# Computed maximum gap near the Fermi level and outward shift of the neighbours for point defects in crystals that contain caesium

Using CP2K, I obtained the maximum gap near the Fermi level and outward shift of the neighbours of 6 point defects in crystals that contain caesium at the PBE level. These calculated values are listed in the table.

\begin{tabular}{lrrrr}
\hline
crystal & crystal structure & defect & max. gap near the Fermi level (eV) & mean outward shift of neighbours (Å) \\
\hline
Cs2InAgBr6 & Fm-3m & Cs vacancy, cell of 29 atoms & 0.60 & 0.09 \\
Cs2KScCl6 & Fm-3m & K-on-Cs antisite, cell of 30 atoms & 4.01 & -0.03 \\
Cs2CdHgF6 & Fm-3m & Cs vacancy, cell of 29 atoms & 1.83 & 0.08 \\
Cs2HgPdI6 & I4/mmm & Hg-on-Pd antisite, cell of 40 atoms & 0.29 & 0.23 \\
CsK3Cl4 & Pm-3m & Cl vacancy (next to 6 K), cell of 31 atoms & 3.65 & 0.09 \\
CsRbTeSe4 & Cm & Te-on-Se antisite (site 2 of 2), cell of 28 atoms & 0.89 & 0.07 \\
\hline
\end{tabular}

The maximum gap near the Fermi level and the outward shift of the neighbours broadly run against each other in this table. A larger maximum gap near the Fermi level usually comes with a smaller outward shift of the neighbours. This does not hold for the Cl vacancy in CsK3Cl4 and the Te-on-Se antisite in CsRbTeSe4. Although the Cl vacancy in CsK3Cl4 has the larger maximum gap near the Fermi level (3.65 eV against 0.89 eV), its outward shift of the neighbours (0.09 Å) is larger than that of the Te-on-Se antisite in CsRbTeSe4 (0.07 Å). Of the crystals in the table, the K-on-Cs antisite in Cs2KScCl6 has the largest maximum gap near the Fermi level, 4.01 eV, and the Hg-on-Pd antisite in Cs2HgPdI6 has the smallest, 0.29 eV.